Calculated surface energy, electron affinity and band gap of films that contain arsenic

For 16 films that contain arsenic, we report the surface energy, electron affinity and band gap as obtained from calculations with PBEsol, run in Quantum ESPRESSO.

```
crystal             crystal structure    film  surface energy (J/m²)  electron affinity (eV)  band gap (eV)
BaCa2As2(100)                  Cmc2_1   9.3 Å                   0.68                    2.65            0.5
CaZn2SbAs(11-20)                 P3m1   6.4 Å                   0.63                    3.54            0.6
Al2GaIn2As5(11-20)                R3m   4.1 Å                   0.52                    3.71            1.7
AlAs(11-20)                  wurtzite   4.0 Å                   0.65                    3.78            2.0
AlGa2In2As5(100)                 Imm2   4.1 Å                   0.53                    3.84            1.3
Ga2AsP(11-20)                    P3m1   9.8 Å                   0.67                    3.93            1.3
GaIn4As2P3(11-20)                 R3m   8.3 Å                   0.58                    3.97            1.2
Al2B2SbAs3(010)                    Cm   3.7 Å                   0.59                    4.01            1.3
Ga5As4P(100)                     Imm2   7.9 Å                   0.73                    4.06            1.0
GaTlAsP(11-20)                   P3m1   8.2 Å                   0.34                    4.12            1.0
Al2BAs3(010)                     Imm2  17.1 Å                   1.03                    4.19            0.4
AlGa2As2P(010)                   Imm2   7.9 Å                   0.78                    4.21            1.0
Cd4As2S(11-20)                   P3m1   8.9 Å                   0.22                    4.27            0.9
AlGaAsN(11-20)                   P3m1   5.4 Å                   0.48                    4.61            0.5
Al5As4P(100)                      I-4   8.9 Å                   1.36                    4.61            0.2
In2AsN(11-20)                    P3m1   5.8 Å                   0.47                    4.63            0.3
```

No clear trend connects the band gap with the surface energy here.